## Crystals that contain cobalt and their elastic constant C11 and Young's modulus

Below are 7 crystals that contain cobalt. We calculated their elastic constant C11 and Young's modulus with SevenNet-0, using SevenNet 0.13.0.

| crystal | C11 (GPa) | Young's modulus (GPa) |
|---|---|---|
| Ta4CoRu (P4/mmm) | 195 | 43 |
| TaCo3Rh3W (P-4m2) | 256 | 151 |
| CdFeCo2 (Heusler) | 204 | 114 |
| MnAl4CoNi4 (P4mm) | 166 | 100 |
| Co3Pd2 (I4/mmm) | 256 | 166 |
| CoRh2 (fluorite) | 204 | 63 |
| CoRh (P-3m1) | 338 | 179 |

Crystals with a higher elastic constant C11 tend to have a higher Young's modulus as well. Take Ta4CoRu and MnAl4CoNi4. The elastic constant C11 of Ta4CoRu is higher (195 GPa vs. 166 GPa), but its Young's modulus is lower (43 GPa vs. 100 GPa). This goes against the trend. CoRh has the highest Young's modulus in the table, with 179 GPa. Ta4CoRu has the lowest Young's modulus, with 43 GPa.